### Calculated values: density and lattice parameter a of crystals of space group Fd-3m that contain silicon

This table covers 8 crystals of space group Fd-3m that contain silicon. For each it gives density and lattice parameter a, as calculated with PBEsol using the unnamed code.

| crystal | density (g/cm³) | a (Å) |
|---|---|---|
| Mn3Ni2Si | 7.10 | 10.51 |
| Si2Sb2O7 | 5.93 | 9.73 |
| SiO2 | 1.95 | 7.43 |
| Si3N4 | 4.01 | 7.74 |
| Si3Sb4 | 5.28 | 11.28 |
| Si3P4 | 2.93 | 9.81 |
| Si3As4 | 4.63 | 10.33 |
| Si2C | 3.46 | 8.06 |

Most pairs of crystals follow one pattern. The one with the larger lattice parameter a also has the higher density. This does not hold for Si3P4 and Si3N4. Si3P4 has the larger lattice parameter a of the two, 9.81 Å against 7.74 Å. Its density of 2.93 g/cm³ is lower than the 4.01 g/cm³ of Si3N4. Si3As4 and Si2Sb2O7 break the tendency too. Si3As4 has the larger lattice parameter a, 10.33 Å against 9.73 Å. Yet its density is lower: 4.63 g/cm³ against 5.93 g/cm³. Si3Sb4 has the largest lattice parameter a in the table, 11.28 Å. SiO2 has the smallest lattice parameter a, 7.43 Å.